This memo covers 15 crystals of four elements. Their band gap, effective hole mass and effective electron mass come from LDA calculations run in GPAW 26.7.0 with local orbitals and are given in the table that follows. Before these calculations, all structures had been relaxed with PBEsol. The mean atomic mass is listed for reference only. It is taken from the formula and was not calculated.

| crystal | band gap (eV) | mean atomic mass (u) | hole mass (mₑ) | electron mass (mₑ) |
|---|---|---|---|---|
| Si2GeSnO8 (P-1) | 2.219 | 31 | 1.354 | 0.316 |
| BeCdSeS (R3m) | 1.736 | 58 | 0.361 | 0.168 |
| MgAg2SiS4 (I-4) | 1.581 | 50 | 1.051 | 0.209 |
| SiGe2SnO8 (P-1) | 1.523 | 35 | 1.349 | 0.252 |
| MgCdSeS (R3m) | 1.443 | 62 | 0.358 | 0.143 |
| Al2In2SeS3 (Pm) | 1.340 | 57 | 0.520 | 0.328 |
| AlInCdSe4 (I-4) | 1.319 | 81 | 0.306 | 0.134 |
| ZnBeCd2Se4 (Pmm2) | 0.976 | 77 | 0.213 | 0.098 |
| Al3Ga2InAs6 (Pm) | 0.767 | 65 | 0.141 | 0.055 |
| BeCd2PbSe4 (Pmm2) | 0.647 | 95 | 0.419 | 0.177 |
| CaGaInTe4 (I-4) | 0.636 | 105 | 0.485 | 0.223 |
| CsAgPb2I6 (P4/mmm) | 0.513 | 142 | 0.760 | 0.353 |
| Ge2PbTe2Se (P3m1) | 0.509 | 114 | 0.098 | 0.184 |
| CdPbSeS (R3m) | 0.465 | 108 | 0.429 | 0.205 |
| Al3Ga2InSb6 (Pm) | 0.458 | 89 | 0.082 | 0.032 |

- In most rows, a larger effective hole mass is paired with a larger effective electron mass. Treat this as a tendency, not a rule.
- When MgCdSeS and Ge2PbTe2Se are compared, the tendency is reversed: MgCdSeS has the larger effective hole mass, 0.358 mₑ against 0.098 mₑ, yet its effective electron mass is smaller, 0.143 mₑ against 0.184 mₑ.
- Si2GeSnO8 and CsAgPb2I6 form a further exception. Si2GeSnO8 has 1.354 mₑ for its effective hole mass and CsAgPb2I6 has 0.760 mₑ, so the effective hole mass of Si2GeSnO8 is larger. Even so, Si2GeSnO8 has an effective electron mass of 0.316 mₑ, which is smaller than the 0.353 mₑ of CsAgPb2I6.
- Group the rows into the 3 crystals that contain gallium and the rest. The first group has a mean effective electron mass of 0.103 mₑ, the second a mean of 0.214 mₑ.